The table lists lattice parameter c, mean nearest-neighbour distance and density for 6 crystals of space group Cm that contain sulfur, calculated at the PBEsol level with ABINIT. Values of mean atomic mass come from the chemical formula rather than from the calculations.

| crystal | c (Å) | mean nearest-neighbour distance (Å) | mean atomic mass (u) | density (g/cm³) |
|---|---|---|---|---|
| Cd4Se3S | 7.372 | 2.5806 | 90 | 5.47 |
| Cd2SeS | 7.296 | 2.5537 | 84 | 5.28 |
| Sc2GaInS6 | 9.031 | 2.3956 | 47 | 3.68 |
| GeSnS2 | 6.803 | 2.6359 | 64 | 4.94 |
| Mg2BeCdS4 | 6.775 | 2.2817 | 37 | 2.99 |
| Be6TeS5 | 6.080 | 2.1151 | 28 | 3.09 |

- As a rule, though not strictly, lattice parameters c and mean atomic masses rise together in this table.
- The tendency does not hold for Sc2GaInS6 and Cd2SeS. With a larger lattice parameter c (9.031 Å against 7.296 Å), Sc2GaInS6 still has a lower mean atomic mass (47 u against 84 u).
- Sc2GaInS6 has the largest lattice parameter c in the table (9.031 Å), and Be6TeS5 has the smallest lattice parameter c (6.080 Å).
- A close lattice parameter c, 6.803 Å against 6.775 Å, does not give GeSnS2 and Mg2BeCdS4 a close mean atomic mass, which is 64 u against 37 u.